For 6 lead-doped crystals that contain oxygen, the table gives maximum atomic spin moment and gap between filled and empty levels. The values come from r2SCAN calculations run in the unnamed code.

```
crystal     crystal structure                      defect  max. spin moment of an atom (μB)  gap between filled and empty levels (eV)
SrAl4O7                  C2/c  Pb-doped, cell of 48 atoms                              0.27                                     0.843
YGaO3                  P6_3cm  Pb-doped, cell of 30 atoms                              0.21                                     0.177
Al2O3                    C2/m  Pb-doped, cell of 40 atoms                              0.19                                     0.446
LiNbO3                    R3c  Pb-doped, cell of 40 atoms                              0.18                                     0.000
ScAlGaInO6                 R3  Pb-doped, cell of 40 atoms                              0.16                                     0.342
ScGaIn2O6                  R3  Pb-doped, cell of 40 atoms                              0.13                                     0.000
```

Crystals with a larger maximum atomic spin moment mostly have a larger gap between filled and empty levels as well. The trend does not hold for Pb-doped YGaO3 and Pb-doped Al2O3. Although the maximum atomic spin moment of Pb-doped YGaO3 is larger (0.21 μB versus 0.19 μB), its gap between filled and empty levels is smaller (0.177 eV versus 0.446 eV). The mean gap between filled and empty levels is 0.544 eV among the 3 crystals that contain aluminium and 0.059 eV among the others.